# Calculated values of distance to the site's neighbours, change in volume per atom and substitution energy for germanium-doped crystals that contain nitrogen

Calculations with PBE in the unnamed code were made for 7 germanium-doped crystals that contain nitrogen, and the distance to the site's neighbours, change in volume per atom and substitution energy obtained from them are listed below.

| crystal | crystal structure | defect | mean distance to neighbours (Å) | change in volume (%) | substitution energy (eV) |
|---|---|---|---|---|---|
| Sc2InN3 | Immm | Ge-doped, cell of 30 atoms | 2.55 | 5.95 | 5.391 |
| ZnSiN2 | P3m1 | Ge-doped, cell of 36 atoms | 2.25 | 5.28 | 3.762 |
| Al3GaIn2N6 | P3m1 | Ge-doped, cell of 36 atoms | 2.44 | 4.68 | 4.425 |
| In4As2PN | Cm | Ge-doped, cell of 32 atoms | 2.66 | 3.49 | -0.504 |
| GaInN2 | R3m | Ge-doped, cell of 28 atoms | 1.96 | 0.76 | 1.057 |
| B2PN | P3m1 | Ge-doped, cell of 36 atoms | 1.97 | 0.51 | 2.372 |
| GaIn3N4 | Cm | Ge-doped, +1.2% biaxial strain in the (001) plane, cell of 32 atoms | 1.97 | 0.37 | 0.859 |

The highest substitution energy in the table was that of Ge-doped Sc2InN3, 5.391 eV, and the lowest was that of Ge-doped In4As2PN, -0.504 eV. The change in volume per atom and the substitution energy went largely together: a larger change in volume per atom usually came with a higher substitution energy. One exception was Ge-doped In4As2PN: its change in volume per atom was larger than that of Ge-doped B2PN (3.49 % against 0.51 %), yet its substitution energy, -0.504 eV, was lower than the 2.372 eV of Ge-doped B2PN.